# Calculated birefringence, formation energy and electronic permittivity for crystals of space group R-3

The table lists the birefringence, formation energy and electronic permittivity of 8 crystals of space group R-3. I calculated all values with r2SCAN+D3(BJ) in the unnamed plane-wave code.

```
crystal,"birefringence, extraordinary less ordinary index",formation energy (eV/atom),electronic relative permittivity
LiNbO3,-0.3867,-2.7843,4.2
LiTaO3,-0.3228,-2.9127,3.9
MgHfO3,-0.1369,-3.4524,3.7
La2MgHfO6,-0.0949,-3.6657,4.4
MgSnO3,-0.0877,-2.3707,3.6
HfCdO3,-0.0849,-2.7823,4.3
La2MgTiO6,-0.0629,-3.6141,4.9
La2MgSiO6,-0.0158,-3.5072,4.4
```

In this set, MgSnO3 has the highest formation energy and La2MgHfO6 the lowest formation energy, with values of −2.3707 eV/atom and −3.6657 eV/atom. Crystals with a higher formation energy mostly have a lower electronic permittivity. Against this trend, HfCdO3 has an electronic permittivity of 4.3, which is higher than the 3.7 of MgHfO3, although its formation energy of −2.7823 eV/atom is higher than the −3.4524 eV/atom of MgHfO3. Averaged over the 3 crystals that contain lanthanum, the formation energy is −3.5957 eV/atom. For the rest it is −2.8605 eV/atom.